## Mean nearest-neighbour distance and minimum optical phonon frequency in a set of crystals that contain silicon

For 12 crystals that contain silicon, I calculated mean nearest-neighbour distance and minimum optical phonon frequency with MACE-MPA-0 in MACE, and the table collects them.

| crystal | mean nearest-neighbour distance (Å) | min. optical phonon at Γ (cm⁻¹) |
|---|---|---|
| ZrTiSi2 (Pmn2_1) | 2.52 | 128.65 |
| YRh2Si2 (I4/mmm) | 2.55 | 125.53 |
| Zr2HfSiO8 (C222) | 1.94 | 88.30 |
| Co2RuSi6 (P-3m1) | 2.33 | 79.82 |
| Si3SnO8 (P1) | 1.66 | 62.49 |
| IrSi (Pnma) | 2.42 | 60.19 |
| Hf2SiSnO8 (I-4m2) | 1.85 | 57.09 |
| Sr3SiSe (P3m1) | 3.12 | 38.51 |
| Zr2SiN4 (spinel) | 1.93 | -47.27 |
| Si9Pb (C2) | 2.52 | -49.50 |
| NdNiAuSi3 (P-6m2) | 2.58 | -70.09 |
| SiGeSn2S8 (Cmm2) | 2.35 | -227.45 |

The largest mean nearest-neighbour distance in the table belongs to Sr3SiSe at 3.12 Å, and the smallest to Si3SnO8 at 1.66 Å. There's no obvious connection between minimum optical phonon frequency and mean nearest-neighbour distance in these numbers. One thing to check in the table is the sign of the phonon frequencies. A negative frequency here is really an imaginary one, which indicates that the structure is not stable in this form.